The following table covers 6 crystals that contain silver and gives their volume per atom, Debye temperature and Young's modulus as calculated with PBE in VASP.

| crystal | structure | volume per atom (Å³) | elastic Debye temperature (K) | Young's modulus (GPa) |
|---|---|---|---|---|
| CoAg3 | Cu3Au type | 16.487 | 237.4 | 85.0 |
| NiAg2Pd | Pmmm | 15.422 | 257.6 | 102.2 |
| AgAu | WC type | 17.905 | 175.9 | 73.5 |
| Cs3KAg2Bi2 | Pm | 43.963 | 93.2 | 13.0 |
| CuAgBr2 | P3m1 | 26.978 | 129.7 | 19.0 |
| LiAgS | half-Heusler | 18.071 | 261.8 | 50.7 |

At 43.963 Å³, the volume per atom of Cs3KAg2Bi2 is the largest in the set. NiAg2Pd has the smallest, 15.422 Å³. The Young's modulus and the volume per atom order all crystals in exactly opposite sequence.